My calculations with PBEsol in Elk 10.4.9 gave the Fermi velocity and density of states near the Fermi level of the 6 crystals with the antifluorite structure shown in the table. The crystal structures used here had already been relaxed with r2SCAN. The mean atomic mass in the table is not a result of my calculations. It follows directly from the formula of each crystal.

| crystal | mean atomic mass (u) | mean Fermi velocity (×10⁵ m/s) | DOS within 0.2 eV of the Fermi level (states/eV per atom) |
|---|---|---|---|
| In2Cu | 97.73 | 12.6 | 0.3 |
| In2Ag | 112.50 | 12.4 | 0.4 |
| In2Pd | 112.02 | 11.5 | 0.4 |
| In2Au | 142.20 | 11.3 | 0.4 |
| In2Ni | 96.11 | 9.6 | 0.4 |
| In2Rh | 110.85 | 8.4 | 0.5 |

When I compared the density of states near the Fermi level with the Fermi velocity, a higher density of states near the Fermi level was most of the time linked to a lower Fermi velocity. Of all the crystals in the table, In2Cu has the highest Fermi velocity (12.6 ×10⁵ m/s) and In2Rh the lowest (8.4 ×10⁵ m/s).